The table below lists the band gap and elastic constant C33 of 13 crystals that contain sulfur, calculated with r2SCAN+D3(BJ) in VASP 6.6.1.

| crystal | structure | band gap (eV) | C33 (GPa) |
|---|---|---|---|
| CSO | R3m | 5.1 | 34.98 |
| CS2 | rutile | 3.2 | 8.94 |
| SiS2 | P4_2/nmc | 1.9 | 30.46 |
| SiS2 | CdI2 type | 1.7 | 36.42 |
| GaInS2 | P-6m2 | 1.6 | 43.20 |
| AlGePS | P3m1 | 1.1 | 31.64 |
| HfPtS4 | P3m1 | 1.0 | 35.93 |
| BiSbS3 | R3m | 0.8 | 37.78 |
| Zr2Se3S | P-3m1 | 0.7 | 37.72 |
| HfTiS4 | P3m1 | 0.6 | 40.36 |
| CdHgS2 | P-4m2 | 0.6 | 72.02 |
| TaMoS4 | P-6m2 | 0.0 | 57.55 |
| TiSeS | P3m1 | 0.0 | 45.35 |

On the whole, the band gap falls as the elastic constant C33 rises: where the elastic constant C33 is higher, the band gap is mostly smaller. One exception is GaInS2, whose elastic constant C33 of 43.20 GPa is higher than the 37.72 GPa of Zr2Se3S, whilst its band gap, 1.6 eV, is larger than 0.7 eV. The elastic constant C33 ranges from 8.94 GPa for CS2 to 72.02 GPa for CdHgS2.